# Calculated maximum atomic spin moment and gap between filled and empty levels of point defects in crystals that contain oxygen

For 9 point defects in crystals that contain oxygen, the maximum atomic spin moment and gap between filled and empty levels were calculated with HSE06@PBE using GPAW 26.7.0. The results are collected in the following table. The structures used here are those obtained from a relaxation with PBE.

```
crystal    crystal structure                                          defect  max. spin moment of an atom (μB)  gap between filled and empty levels (eV)
KLiTa2O6                Pmm2                    Ta vacancy, cell of 29 atoms                              0.31                                     2.471
SiO2                      C2                       B-doped, cell of 24 atoms                              0.28                                     2.148
Ba2LaTaO6                R-3                                         8.33% N                              0.26                                     1.757
Nb2O5                   C2/c                       N-doped, cell of 28 atoms                              0.25                                     1.866
CsHSO4                P2_1/c                       F-doped, cell of 28 atoms                              0.23                                     2.817
HfO2                P4_2/nmc  6.25% N, +1% biaxial strain in the (001) plane                              0.23                                     1.752
YTaO4                   P2/c                                         12.5% N                              0.23                                     1.462
ZrHfO4                 I-4m2                      Bi-doped, cell of 30 atoms                              0.17                                     0.962
Al2SiO5                 Pnnm                      Zn-doped, cell of 32 atoms                              0.12                                     0.765
```

The gap between filled and empty levels ranges from 0.765 eV for Zn-doped Al2SiO5 to 2.817 eV for F-doped CsHSO4. On the whole, the gap between filled and empty levels is larger where the maximum atomic spin moment is larger, though the tendency is not strict. Comparing Ba2LaTaO6 with 8.33% N with F-doped CsHSO4 gives a counterexample. The maximum atomic spin moment is larger for Ba2LaTaO6 with 8.33% N (0.26 μB against 0.23 μB), while the gap between filled and empty levels is smaller (1.757 eV against 2.817 eV).